For 16 crystals of space group Pm I calculated the formation energies with PBE, using VASP, and collected the results in the table below. Unlike the other columns, the mean atomic mass is simply worked out from the formula.

```
crystal       formation energy (eV/atom)  mean atomic mass (u)
HfTi3O8                           −3.152                    38
Sr2VSbO6                          −2.312                    44
TaNbN2                            −1.166                    75
ScAlGa2N4                         −0.942                    33
Zr2Hf2H7O                         −0.847                    47
Zr3CoRuWSi3                       −0.786                    78
Si2GeN4                           −0.722                    26
Ni3Pd2Pt3Si4                      −0.599                    91
PdPt5Si5Ge                        −0.548                   108
Al3InAsPN2                        −0.462                    41
Zr3TiAl3Si                        −0.448                    54
K2PH4N                            −0.310                    16
HfSi3Pb2N8                        −0.274                    56
BaZrAl4Si3Ge                      −0.197                    49
Fe2Ni8PdPt                        −0.058                    74
Si3Ge4Sn                           0.081                    62
```

In this table I can't see any clear relation between mean atomic mass and formation energy. The 3 crystals that contain oxygen have a mean formation energy of −2.104 eV/atom, and the rest have a mean of −0.495 eV/atom. The highest formation energy in the table belongs to Si3Ge4Sn (0.081 eV/atom). The lowest belongs to HfTi3O8 (−3.152 eV/atom).